Summary of change in volume per atom, distance to the site's neighbours and gap between filled and empty levels across point defects in crystals that contain oxygen

This table holds change in volume per atom, distance to the site's neighbours and gap between filled and empty levels of 6 point defects in crystals that contain oxygen, each computed with TM using VASP.

```
crystal	crystal structure	defect	change in volume (%)	mean distance to neighbours (Å)	gap between filled and empty levels (eV)
WO3	P6/mmm	11.1% Si	0.49	1.7761	0.00
SrBi2O6	P-31m	Ge-doped, cell of 27 atoms	-3.49	1.9165	0.00
Ta2O5	Cmmm	Au-doped, cell of 28 atoms	-0.12	1.9886	0.72
HfSiO4	I4_1/amd	Sn-doped, cell of 36 atoms	0.04	2.1980	3.55
Bi2SeO2	I4/mmm	10% In	-1.16	2.2698	0.83
LiNbO2	P6_3/mmc	25% Na	3.76	2.2994	1.60
```

Crystals with a larger distance to the site's neighbours mostly have a larger gap between filled and empty levels. Not every pair follows this. For Bi2SeO2 with 10% In the distance to the site's neighbours is 2.2698 Å, for Sn-doped HfSiO4 it is 2.1980 Å, yet the gap between filled and empty levels of Bi2SeO2 with 10% In, at 0.83 eV, is smaller than the 3.55 eV of Sn-doped HfSiO4.